We report here the layer spacing, band gap and mean nearest-neighbour distance of 12 sheets that contain sulfur, as calculated at the r2SCAN+D3(BJ)-ATM level in the unnamed code.

```
crystal                      form  layer spacing (Å)  band gap (eV)  mean nearest-neighbour distance (Å)
GaInTeS    turned 180°, S over Te             9.0817           1.37                               2.5871
V2Pd3S8                  3 layers             6.5200           1.33                               2.1768
WS2                      3 layers             6.2718           1.34                               2.4058
MoS2                     2 layers             6.2434           1.27                               2.4022
NbReMoS6                 3 layers             6.2328           0.72                               2.3993
TaS2                     2 layers             6.2035           0.00                               2.4677
ReMoS4                   4 layers             6.1931           0.00                               2.3798
Sn4Se5S3                 3 layers             6.1908           1.06                               2.6355
Sn2SeS3                  3 layers             6.0896           1.21                               2.5928
VWS4                     4 layers             6.0848           0.00                               2.3592
TiSnSe2S2                3 layers             6.0566           0.00                               2.5134
NbSnS4                   2 layers             5.8148           0.00                               2.4746
```

- The layer spacing of ReMoS4 (6.1931 Å) is close to that of Sn2SeS3 (6.0896 Å), whereas their band gaps differ appreciably (0.00 eV and 1.21 eV).
- In general, the band gap tends to be larger where the layer spacing is larger.
- TaS2 and Sn2SeS3 depart from this pattern: with 6.2035 Å against 6.0896 Å, TaS2 has the larger layer spacing, yet its band gap of 0.00 eV is smaller than the 1.21 eV found for Sn2SeS3.